We calculated surface energy and mean nearest-neighbour distance for 15 films with (100) faces that contain tellurium. The method was PET-OMAD-S. The program was UPET. The results are listed below.

```
crystal           crystal structure    film  surface energy (J/m²)  mean nearest-neighbour distance (Å)
Nb2TeC(100)                    Imm2   4.8 Å                   1.22                                2.240
Zn4CdTe5(100)                 I-4m2   4.4 Å                   0.26                                2.584
NbBiTe4(100)                 Pmn2_1   7.6 Å                   0.30                                2.714
Tl2SnPbTe4(100)                C2/m  22.2 Å                   0.33                                3.079
Hg3Te2Se(100)                 I-4m2   9.1 Å                   0.15                                2.689
Te(100)                        Cmmm   9.0 Å                   0.37                                3.098
Nb2Te3(100)                    C2/m  12.4 Å                   0.15                                2.765
Na2CdSnTe4(100)               I-42m   4.1 Å                   0.17                                2.925
RhTe2(100)                     Pnnm  10.8 Å                   0.97                                2.573
Sn2Pb3Te4Se(100)               I4mm   4.5 Å                   0.24                                2.950
TeSe(100)                        C2  16.7 Å                   0.50                                2.664
Pb5Te2Se3(100)                 C2/m  19.1 Å                   0.40                                2.957
Hg5Te4S(100)                   Imm2   9.1 Å                   0.14                                2.661
ZrMoTe8(100)                   P422  12.9 Å                   0.17                                2.836
Zn3TeSeS(100)                  Imm2   8.1 Å                   0.35                                2.374
```

Knowing the surface energy of a crystal here says little about its mean nearest-neighbour distance.